Calculated values of density, volume per atom and lattice parameter c are tabulated for 10 crystals with the rutile structure. The method is CHGNet 0.3.0 and the program the chgnet package. The mean atomic mass is not a calculated result. It follows from the formula.

| crystal | density (g/cm³) | volume per atom (Å³) | c (Å) | mean atomic mass (u) |
|---|---|---|---|---|
| RuO2 | 6.85 | 10.756 | 3.1630 | 44.36 |
| PdO2 | 6.79 | 11.288 | 3.2229 | 46.14 |
| NiF2 | 4.64 | 11.539 | 3.1139 | 32.23 |
| MoO2 | 5.80 | 12.201 | 3.2306 | 42.65 |
| FeF2 | 4.05 | 12.825 | 3.3654 | 31.28 |
| VF2 | 3.73 | 13.191 | 3.3151 | 29.65 |
| Hf2N | 13.20 | 15.560 | 3.3022 | 123.66 |
| Zr2N | 6.63 | 16.409 | 3.2864 | 65.48 |
| RuS2 | 5.25 | 17.425 | 3.6577 | 55.06 |
| TiS2 | 3.19 | 19.448 | 3.4372 | 37.33 |

The volume per atom ranges from 10.756 Å³ for RuO2 to 19.448 Å³ for TiS2. There is a general tendency for the volume per atom to increase with the lattice parameter c. FeF2 and Zr2N go against this: FeF2 has the larger lattice parameter c (3.3654 Å against 3.2864 Å), yet its volume per atom is smaller (12.825 Å³ against 16.409 Å³).